### The mean nearest-neighbour distance and density of crystals of three elements, as calculated

Here are 8 crystals of three elements with their mean nearest-neighbour distance and density, calculated with PBEsol using VASP. The mean atomic mass in the table is not a calculated result. It follows directly from the formula.

```
crystal   structure  mean nearest-neighbour distance (Å)  density (g/cm³)  mean atomic mass (u)
TiZnO3          R-3                                1.902             5.22                    32
Mg3CuO4          Cm                                2.014             3.80                    25
ZrNb3C2          Cm                                2.189             7.58                    66
Cs2CoO2      I4/mmm                                2.247             4.65                    71
In3As2N        P3m1                                2.398             5.95                    85
CdGeAs2       P-4m2                                2.515             5.51                    84
TaPt2Te6       C2/m                                2.709             9.57                   149
In2SbAs        C222                                2.870             7.22                   107
```

In2SbAs has the largest mean nearest-neighbour distance in the table, at 2.870 Å, and TiZnO3 the smallest, at 1.902 Å. On the whole, the mean atomic mass rises with the mean nearest-neighbour distance in this table. Mg3CuO4 doesn't follow this. Its mean nearest-neighbour distance is larger than that of TiZnO3 (2.014 Å against 1.902 Å), yet its mean atomic mass, 25 u, is lower than the 32 u of TiZnO3.